Table of density, minimum optical phonon frequency and density of states near the Fermi level for crystals of two elements

Listed here are density, minimum optical phonon frequency and density of states near the Fermi level for 10 crystals of two elements. They were obtained from calculations with VASP at the r2SCAN level.

```
crystal     structure  density (g/cm³)  min. optical phonon at Γ (cm⁻¹)  DOS within 0.2 eV of the Fermi level (states/eV per atom)
Th2Pd          I4/mcm             11.8                               62                                                      0.977
ZrAl           P4/mmm              5.1                              243                                                      0.682
Ni2Si    antifluorite              6.6                              250                                                      0.673
IrMo             Pmma             16.2                               94                                                      0.662
RuSi             Pnma              8.0                              132                                                      0.652
Al2Pt          P4/mmm              7.9                              144                                                      0.390
MgSi             Cmcm              2.4                               95                                                      0.329
CrAl3      Cu3Au type              3.7                              239                                                      0.304
InAg3           P-3m1              9.6                               45                                                      0.287
CdAu        NiAs type             11.5                               79                                                      0.253
```

There is a tendency for the density to be lower in crystals whose minimum optical phonon frequency is higher, with some exceptions. A counterexample is Ni2Si against MgSi: its minimum optical phonon frequency is higher (250 cm⁻¹ against 95 cm⁻¹), but its density of 6.6 g/cm³ is higher than the 2.4 g/cm³ of MgSi. The mean minimum optical phonon frequency is 209 cm⁻¹ over the 3 crystals that contain aluminium and 108 cm⁻¹ over all other entries.